## Minimum optical phonon frequency, volume per atom and density of crystals of space group Pmm2 that contain nitrogen

The table below lists the minimum optical phonon frequency, volume per atom and density of 9 crystals of space group Pmm2 that contain nitrogen, all calculated with PET-OMAD-S in UPET.

```
crystal    min. optical phonon at Γ (cm⁻¹)  volume per atom (Å³)  density (g/cm³)
NbVN2                               252.85                   9.6             7.46
TiNb4VN6                           -153.33                  10.0             7.64
Nb3VCN3                            -109.18                  10.2             7.80
YInB2N4                            -191.56                  10.8             5.39
ScAl2InN4                          -255.20                  11.8             4.74
Y2AlBN4                            -465.68                  12.3             4.59
Al2In2P3N                            65.20                  19.8             4.09
GaIn3Sb3N                            32.82                  27.2             6.05
BaCaIN                               27.81                  32.7             4.04
```

Of all the entries, NbVN2 shows the highest minimum optical phonon frequency (252.85 cm⁻¹) and Y2AlBN4 the lowest (-465.68 cm⁻¹). Sorting by minimum optical phonon frequency tells little about the density here, as the two do not appear to be related. The 3 crystals that contain aluminium have a mean minimum optical phonon frequency of -218.56 cm⁻¹, against -23.43 cm⁻¹ for the rest. In the phonon table, any negative frequency should be read as an imaginary one. An imaginary frequency means the structure is not stable in this form.